Calculated Poisson's ratio, longitudinal speed of sound and Young's modulus of 11 crystals that contain oxygen are given below. Method: PBE+U. Program: VASP.

<table>
<tr><th>crystal</th><th>structure</th><th>Poisson's ratio</th><th>longitudinal speed of sound (km/s)</th><th>Young's modulus (GPa)</th></tr>
<tr><td>W2MoO9</td><td>Cmmm</td><td>0.24</td><td>7.59</td><td>269.7</td></tr>
<tr><td>BaTiSO2</td><td>P4/mmm</td><td>0.25</td><td>6.40</td><td>169.0</td></tr>
<tr><td>TiSnO3</td><td>cubic perovskite</td><td>0.28</td><td>7.09</td><td>223.1</td></tr>
<tr><td>HfSnO3</td><td>cubic perovskite</td><td>0.29</td><td>5.86</td><td>213.1</td></tr>
<tr><td>ZrSnO3</td><td>cubic perovskite</td><td>0.30</td><td>6.58</td><td>190.5</td></tr>
<tr><td>WMoO6</td><td>Amm2</td><td>0.30</td><td>5.97</td><td>143.3</td></tr>
<tr><td>WO3</td><td>Cmcm</td><td>0.31</td><td>5.91</td><td>169.0</td></tr>
<tr><td>Ce3ZrO8</td><td>P4/mmm</td><td>0.33</td><td>6.59</td><td>196.2</td></tr>
<tr><td>CsLiCrO4</td><td>F-43m</td><td>0.34</td><td>4.10</td><td>33.3</td></tr>
<tr><td>GeCO4</td><td>F-43m</td><td>0.45</td><td>8.04</td><td>45.8</td></tr>
<tr><td>Cu2O</td><td>Pn-3m</td><td>0.46</td><td>4.21</td><td>22.8</td></tr>
</table>

In most cases, the higher the Poisson's ratio, the lower the Young's modulus. The tendency does not hold for Ce3ZrO8 and BaTiSO2. Although the Poisson's ratio of Ce3ZrO8 (0.33) is higher than that of BaTiSO2 (0.25), its Young's modulus (196.2 GPa) is higher than that of BaTiSO2 (169.0 GPa).